The table below lists the density and volume per atom of 15 crystals of space group P3m1 that contain nitrogen, all calculated with PBE in GPAW 26.7.0.

```
crystal	density (g/cm³)	volume per atom (Å³)
Al3Sb2N	4.1	22.9
Al3As2N	3.6	18.9
CdGePN	5.1	18.7
Ga3P2N	4.3	18.1
Al3P2N	2.5	17.2
CdSnN2	6.6	16.2
Ni2BrN	6.0	14.6
AlIn2N3	5.8	14.2
Al5InPN5	3.7	13.0
TaVN2	9.1	11.9
Al3In2BN6	4.8	11.6
ZrNb3Mo2N6	8.3	10.8
HfTi2TaN4	10.1	10.5
Ta2VCN2	12.0	10.5
NbMo7N8	9.0	10.2
```

- There is a clear tendency here for a higher density to come with a smaller volume per atom.
- The trend does not hold for CdGePN and Al5InPN5. With 5.1 g/cm³ against 3.7 g/cm³, CdGePN is the one whose density is higher, but its volume per atom is larger (18.7 Å³ against 13.0 Å³).
- The larger volume per atom of CdGePN would, on its own, make it lighter for its size than Al5InPN5. What turns this around is the mean atomic mass, 57.51 u for CdGePN and 29.23 u for Al5InPN5. Density is that mass divided by the volume per atom, so CdGePN ends up the denser of the two.